Crystals that contain magnesium: effective hole mass and formation energy

The table lists the effective hole mass and formation energy of 18 crystals that contain magnesium. All values were calculated with r2SCAN in the unnamed plane-wave code.

```
crystal             hole mass (mₑ)  formation energy (eV/atom)
Ca3LiMgB3N6 (R-3m)           0.814                      −1.242
Mg3P2 (P-3m1)                0.353                      −0.785
MgZnCdO3 (P3m1)              1.053                      −1.850
Mg3Zn2CdTe6 (P31m)           0.338                      −0.799
MgScGaSnN4 (Pm)              0.753                      −0.819
MgGeAsN (P3m1)               0.225                      −0.439
Mg2ZnCd2HgTe6 (C2)           0.267                      −0.661
MgCu2SiSe3S (Cm)             0.517                      −0.693
MgZnCd2Se4 (Amm2)            0.322                      −0.947
MgBe3Te2S2 (R3m)             0.388                      −0.867
MgTiZnSnO6 (R3)              1.516                      −2.465
NaMg2AlTe4 (I-42m)           0.516                      −0.935
Mg2SnSe3 (P-3m1)             0.358                      −1.064
Mg2GeSnAs3P (P1)             0.240                      −0.390
MgZn2CdTe4 (P-4m2)           0.281                      −0.672
Mg2Nb2O7 (C2/m)              1.530                      −2.933
CsMgBi (P4/nmm)              0.450                      −0.632
Mg2Bi3SbO12 (Cmm2)           1.638                      −1.524
```

A larger effective hole mass usually goes with a lower formation energy here. This is a tendency, not a strict rule. Compare MgCu2SiSe3S with MgZnCd2Se4. The effective hole mass of MgCu2SiSe3S is larger, at 0.517 mₑ versus 0.322 mₑ. Its formation energy, at −0.693 eV/atom versus −0.947 eV/atom, is higher all the same. Of all entries, Mg2Bi3SbO12 shows the largest effective hole mass (1.638 mₑ). The smallest effective hole mass belongs to MgGeAsN (0.225 mₑ).

Calculations of this kind do not show whether all of these crystals can be made. Some exist only on paper.